### Density and formation energy in a set of crystals of three elements

Here I report calculated density and formation energy for 13 crystals of three elements. All values come from PBE calculations carried out in GPAW 26.7.0.

| crystal | structure | density (g/cm³) | formation energy (eV/atom) |
|---|---|---|---|
| TaSi3Ge4 | Amm2 | 4.97 | 0.39 |
| Si3GeSn4 | Pmm2 | 4.64 | 0.12 |
| MgInSn2 | Heusler | 6.01 | 0.02 |
| B2PN | R3m | 3.11 | −0.24 |
| TiFeH2 | Cmmm | 5.84 | −0.27 |
| AlRhRu | I4mm | 9.22 | −0.39 |
| YTlGe | Cmcm | 8.29 | −0.40 |
| Ag2BrF | R-3m | 6.70 | −0.65 |
| Cs3As2I9 | P-3m1 | 4.39 | −0.96 |
| Hf4AlN3 | P6_3/mmc | 11.75 | −1.38 |
| MgZnO2 | Cm | 4.12 | −2.02 |
| Ti3CO8 | P3m1 | 1.94 | −2.41 |
| Cs3RbF4 | Cmmm | 4.24 | −2.63 |

Within this table, the formation energy and the density appear to be unrelated. TaSi3Ge4 shows the highest formation energy in the table, 0.39 eV/atom, while Cs3RbF4 shows the lowest, −2.63 eV/atom.